# Computed values of bulk modulus and Young's modulus for crystals that contain arsenic

Calculated values of the bulk modulus and Young's modulus are given below for 14 crystals that contain arsenic. They were obtained with PET-OMAD-S, using UPET 0.3.1.

| crystal | structure | bulk modulus (GPa) | Young's modulus (GPa) |
|---|---|---|---|
| Ca4In4SbAs3 | R3m | 43.47 | 73 |
| In4As3P | R3m | 55.26 | 69 |
| Ba3Pd6SbAs2P3 | Cm | 58.77 | 73 |
| AlGa2SbAs2 | Cm | 59.04 | 85 |
| Si3As4 | P-43m | 61.45 | 101 |
| Ga3AlAs4 | P-43m | 64.30 | 93 |
| Ge3As4 | Fd-3m | 65.94 | 37 |
| Al5GaAs5P | Pm | 69.06 | 94 |
| CaBe2As2 | P-3m1 | 71.86 | 117 |
| Al2Ga3As2P3 | Cm | 73.62 | 103 |
| Ga3AlAs4 | Pm-3m | 75.60 | 68 |
| ZnSiAsP | I2_12_12_1 | 79.31 | 118 |
| B4Sb2AsP | Cm | 122.43 | 218 |
| Nb4AsP3 | Cm | 171.97 | 227 |

The Young's modulus and the bulk modulus are broadly related in the same sense, a higher Young's modulus usually going with a higher bulk modulus. The tendency does not hold for Si3As4 and Ga3AlAs4 (Pm-3m). Here Si3As4 has the higher Young's modulus (101 GPa, against 68 GPa for Ga3AlAs4 (Pm-3m)), but its bulk modulus, 61.45 GPa, is lower than the 75.60 GPa found for Ga3AlAs4 (Pm-3m). The values of the bulk modulus extend from 43.47 GPa, obtained for Ca4In4SbAs3, up to 171.97 GPa, obtained for Nb4AsP3.